**Comparison of films with (11-20) faces that contain phosphorus by calculated band gap and electron affinity**

For 14 films with (11-20) faces that contain phosphorus, the band gap and electron affinity were calculated with PBEsol using GPAW, and the results are given in the table. The geometries used here had been obtained beforehand by relaxation with PBE.

<table>
<tr><th>crystal</th><th>crystal structure</th><th>film</th><th>band gap (eV)</th><th>electron affinity (eV)</th></tr>
<tr><td>GaAuAsP(11-20)</td><td>R3m</td><td>5.8 Å</td><td>0.3</td><td>4.81</td></tr>
<tr><td>BP(11-20)</td><td>wurtzite</td><td>8.0 Å</td><td>1.0</td><td>4.63</td></tr>
<tr><td>GaInP2(11-20)</td><td>P3m1</td><td>6.1 Å</td><td>1.1</td><td>4.48</td></tr>
<tr><td>B2PN(11-20)</td><td>R3m</td><td>5.8 Å</td><td>1.1</td><td>4.28</td></tr>
<tr><td>Ga3AsP2(11-20)</td><td>P3m1</td><td>7.9 Å</td><td>1.1</td><td>4.12</td></tr>
<tr><td>Al2GaAsP2(11-20)</td><td>P3m1</td><td>7.9 Å</td><td>1.2</td><td>4.30</td></tr>
<tr><td>Ga4SbAsP2(11-20)</td><td>–</td><td>8 Å, As at the surface</td><td>1.3</td><td>3.88</td></tr>
<tr><td>AlIn2AsP2(11-20)</td><td>P3m1</td><td>8.3 Å</td><td>1.3</td><td>4.00</td></tr>
<tr><td>AlB2P3(11-20)</td><td>P3m1</td><td>3.4 Å</td><td>1.5</td><td>4.21</td></tr>
<tr><td>GaIn2SbP2(11-20)</td><td>P3m1</td><td>4.3 Å</td><td>1.6</td><td>3.60</td></tr>
<tr><td>GaAlP2(11-20)</td><td>P3m1</td><td>9.7 Å</td><td>1.6</td><td>3.96</td></tr>
<tr><td>AlGaIn2P4(11-20)</td><td>P3m1</td><td>8.1 Å</td><td>1.8</td><td>3.74</td></tr>
<tr><td>GaInAsP(11-20)</td><td>P3m1</td><td>4.1 Å</td><td>1.9</td><td>3.59</td></tr>
<tr><td>AlGaInP3(11-20)</td><td>P3m1</td><td>4.0 Å</td><td>2.1</td><td>3.61</td></tr>
</table>

The band gap is largest for AlGaInP3(11-20) (2.1 eV) and smallest for GaAuAsP(11-20) (0.3 eV). In most cases, the band gap is smaller where the electron affinity is larger. The tendency does not hold for Al2GaAsP2(11-20) and Ga3AsP2(11-20). With an electron affinity of 4.30 eV, Al2GaAsP2(11-20) exceeds Ga3AsP2(11-20) (4.12 eV), but its band gap, 1.2 eV, is larger than that of Ga3AsP2(11-20), 1.1 eV. A mean band gap of 1.6 eV is obtained for the 6 crystals that contain indium, and one of 1.1 eV for the rest.